GPAW calculations at the PBE+D3(BJ) level were carried out for 12 crystals of two elements, and the resulting Poisson's ratio and elastic constant C13 are tabulated below.

| crystal | structure | Poisson's ratio | C13 (GPa) |
|---|---|---|---|
| HfTe2 | P6_3mc | 0.23 | 13.5 |
| InTe | P-6m2 | 0.26 | 13.0 |
| TaSe2 | CdI2 type | 0.20 | 17.7 |
| GaSe | P6_3/mmc | 0.25 | 10.5 |
| Sb2S3 | R-3m | 0.23 | 20.3 |
| HgSe | P3_221 | 0.29 | 26.0 |
| MgBr2 | R-3m | 0.27 | 7.0 |
| BiI3 | P-31m | 0.27 | 4.9 |
| TiS2 | CdI2 type | 0.19 | 12.8 |
| InSe | P-6m2 | 0.27 | 13.9 |
| InTe | R3m | 0.26 | 13.3 |
| VCl2 | CdI2 type | 0.27 | 12.3 |

Of all entries, the elastic constant C13 is highest for HgSe (26.0 GPa) and lowest for BiI3 (4.9 GPa). For these crystals, the elastic constant C13 cannot be judged from the Poisson's ratio, as no clear trend is seen. For the 4 crystals that contain selenium, the elastic constant C13 averages 17.0 GPa, whereas the remaining crystals average 12.1 GPa.